Calculated mean nearest-neighbour distance, formation energy and density for crystals that contain hafnium

Listed below are 7 crystals that contain hafnium. Their mean nearest-neighbour distance, formation energy and density were calculated in UPET 0.3.1 with PET-OMat-S+D3(BJ).

| crystal | structure | mean nearest-neighbour distance (Å) | formation energy (eV/atom) | density (g/cm³) |
|---|---|---|---|---|
| HfGeSn4N8 | Pm | 1.98 | -0.157 | 6.250 |
| Zr3HfSi4S4 | I4mm | 2.58 | -1.381 | 5.827 |
| Hf3Si3N8 | Imm2 | 1.81 | -1.232 | 7.691 |
| ZrHfSe2S2 | P-3m1 | 2.61 | -1.518 | 5.930 |
| Cs4ZrHfBr12 | R-3m | 2.90 | -1.975 | 4.535 |
| Hf3Ge3N8 | Imm2 | 1.97 | -0.829 | 8.598 |
| Hf3SeS5 | P31m | 2.55 | -1.645 | 6.468 |

Mostly, a crystal with a higher density has a smaller mean nearest-neighbour distance. Against the trend, ZrHfSe2S2 has a higher density than Zr3HfSi4S4, 5.930 g/cm³ against 5.827 g/cm³, while its mean nearest-neighbour distance of 2.61 Å is larger than the 2.58 Å of Zr3HfSi4S4. Averaged over the 3 crystals that contain nitrogen, density is 7.513 g/cm³. The remaining crystals average 5.690 g/cm³.